### Computed net spin moment per atom and density of states near the Fermi level for a set of crystals of four elements

For 9 crystals of four elements, the net spin moment per atom and density of states near the Fermi level were computed with PBEsol using CP2K, and the results are collected in the following table. The crystal structures used here had previously been relaxed with rev-vdW-DF2. Unlike the other columns, the mean atomic mass is obtained directly from the composition.

```
crystal	mean atomic mass (u)	net moment per atom (μB)	DOS within 0.2 eV of the Fermi level (states/eV per atom)
TiSi3SnC3 (P3m1)	35.9	0.04	0.36
CuGeSn2O4 (Cm)	54.7	0.00	0.49
Cr2TeBr2O (Pmm2)	67.9	1.09	0.55
TiPtMoSe6 (R3)	90.3	0.19	0.56
MnFeAsCl (Pmm2)	55.3	1.02	0.62
TiPtTe2Se2 (P-3m1)	109.3	0.00	0.65
VPtTe2Se2 (P-6m2)	109.9	0.10	0.66
VReSe2S2 (P-6m2)	76.5	0.14	0.67
ZrPtMoSe6 (R3)	95.1	0.00	0.83
```

In general, the density of states near the Fermi level is higher where the mean atomic mass is higher. A counterexample is TiPtTe2Se2, whose mean atomic mass (109.3 u) is higher than that of VReSe2S2 (76.5 u) but whose density of states near the Fermi level (0.65 states/eV per atom) is lower than the value for VReSe2S2 (0.67 states/eV per atom). Of the crystals listed, ZrPtMoSe6 has the highest density of states near the Fermi level, 0.83 states/eV per atom, and TiSi3SnC3 has the lowest density of states near the Fermi level, 0.36 states/eV per atom. The mean density of states near the Fermi level is 0.67 states/eV per atom among the 5 crystals that contain selenium and 0.51 states/eV per atom among those that do not.